Results for change in volume per atom, substitution energy and density of states near the Fermi level of point defects in crystals that contain hafnium

The table below lists the change in volume per atom, substitution energy and density of states near the Fermi level of 9 point defects in crystals that contain hafnium. All values were calculated with PBEsol using VASP 6.6.1.

\begin{tabular}{lrrrrr}
\hline
crystal & crystal structure & defect & change in volume (\%) & substitution energy (eV) & DOS within 0.4 eV of the Fermi level (states/eV per atom) \\
\hline
Zr3Hf2NbN6 & P2/m & C-doped, cell of 24 atoms & 0.6 & 1.672 & 0.316 \\
Zr3HfN4 & Pm-3m & Ti-doped, cell of 32 atoms & -0.8 & 0.413 & 0.312 \\
Hf2SiAs3 & P-4m2 & Pb-doped, cell of 24 atoms & 2.5 & 2.284 & 0.295 \\
HfSnTe2S2 & Imma & As-doped, cell of 24 atoms & -2.2 & 0.959 & 0.319 \\
Hf2Mo2C3 & R3m & Fe-doped, cell of 28 atoms & -1.3 & 0.546 & 0.420 \\
Hf4Al3 & P6/mmm & Ga-doped, cell of 28 atoms & -0.4 & -0.253 & 0.482 \\
HfTi2N3 & I4/mmm & Mo-doped, cell of 30 atoms & -1.3 & 2.932 & 0.391 \\
HfTa2C3 & I4/mmm & P-doped, cell of 30 atoms & 2.9 & 1.826 & 0.308 \\
HfV2 & cubic Laves & Mn-doped, cell of 24 atoms & -2.6 & 0.483 & 1.708 \\
\hline
\end{tabular}

- The highest density of states near the Fermi level in the table is found for Mn-doped HfV2 (1.708 states/eV per atom), and the lowest density of states near the Fermi level for Pb-doped Hf2SiAs3 (0.295 states/eV per atom).
- The density of states near the Fermi level tends to be lower where the change in volume per atom is larger.
- The tendency does not hold for Ga-doped Hf4Al3 and As-doped HfSnTe2S2. Here Ga-doped Hf4Al3 has the larger change in volume per atom (-0.4 %, against -2.2 % for As-doped HfSnTe2S2), but its density of states near the Fermi level, 0.482 states/eV per atom, is higher than the 0.319 states/eV per atom found for As-doped HfSnTe2S2.

The defects are neutral, and their energies refer to atoms exchanged with the pure elements.